For 16 crystals that contain titanium, the volume per atom, net spin moment per atom and formation energy were calculated with PBE using VASP, and the results are collected in the table below.

```
crystal      structure  volume per atom (Å³)  net moment per atom (μB)  formation energy (eV/atom)
TiAlAs2          P-4m2                  24.3                       0.2                      -0.301
TiBrCl            Fddd                  22.7                       0.7                      -1.032
Zr2TiGe        Heusler                  19.2                       0.0                      -0.201
Ti5MnSn3      P6_3/mcm                  18.0                       0.0                      -0.329
Ti3Mo            Fm-3m                  16.5                       0.5                       0.003
Ti4CoSi         P4/mcc                  15.3                       0.0                      -0.434
Ti5Cr2Pd21       P-3m1                  15.1                       0.2                      -0.496
Ti3Co3Si2Ge        P-6                  13.2                       0.0                      -0.728
YTiO3             P3m1                  12.1                       0.2                      -3.042
TiNbO4          Pca2_1                  11.8                       0.1                      -2.796
Y2TiCuO6        P2_1/m                  11.6                       0.0                      -2.825
MgTi2MnO6           R3                  10.7                       0.5                      -2.710
Ti2CrNiO6           R3                  10.2                       0.4                      -2.290
TiAlO3             R3c                   9.8                       0.2                      -2.835
Ti2CrN3           Immm                   9.3                       0.3                      -1.308
Ti3CoB8         P6/mmm                   8.2                       0.0                      -0.808
```

On the whole, the volume per atom is larger where the formation energy is higher. Ti3CoB8 and YTiO3 go against this tendency. The formation energy is higher for Ti3CoB8 (-0.808 eV/atom) than for YTiO3 (-3.042 eV/atom), whereas the volume per atom of Ti3CoB8, 8.2 Å³, is smaller than that of YTiO3, 12.1 Å³. A further exception is Ti4CoSi compared with TiBrCl: Ti4CoSi has the higher formation energy (-0.434 eV/atom against -1.032 eV/atom), yet its volume per atom is smaller (15.3 Å³ against 22.7 Å³). Of the crystals in the table, 6 contain oxygen. Their mean formation energy is -2.750 eV/atom, whereas that of the rest is -0.563 eV/atom. The formation energy ranges from -3.042 eV/atom for YTiO3 to 0.003 eV/atom for Ti3Mo.